### Crystals that contain niobium compared by mean nearest-neighbour distance, Young's modulus and bulk modulus

Calculations with PBE in the unnamed code give the mean nearest-neighbour distance, Young's modulus and bulk modulus of the 10 crystals that contain niobium collected in the table.

```
crystal,mean nearest-neighbour distance (Å),Young's modulus (GPa),bulk modulus (GPa)
NbVW2 (C2/m),2.70,197,237
Ti4Ta2NbVSi8 (Cmmm),2.57,189,150
NbGe2 (P6_222),2.69,257,143
NbBiO4 (Pnna),1.96,61,73
Nb3Sb (Pm-3n),2.73,213,172
NbMoN2 (P-3m1),2.20,513,327
LaYNb2O8 (C2),1.97,89,101
BaNb2O6 (P-31m),2.08,88,87
NbCu3Se3S (R3m),2.38,57,36
TaNbO5 (Pmc2_1),1.86,48,21
```

- On the whole, the Young's modulus is higher where the bulk modulus is higher, though the tendency is not without exceptions.
- The tendency has exceptions. One is NbVW2, which has a higher bulk modulus than NbGe2 (237 GPa against 143 GPa) but a Young's modulus of 197 GPa, lower than the 257 GPa of NbGe2.
- No crystal in the table exceeds NbMoN2 in bulk modulus, which reaches 327 GPa there, and none falls below TaNbO5, at 21 GPa.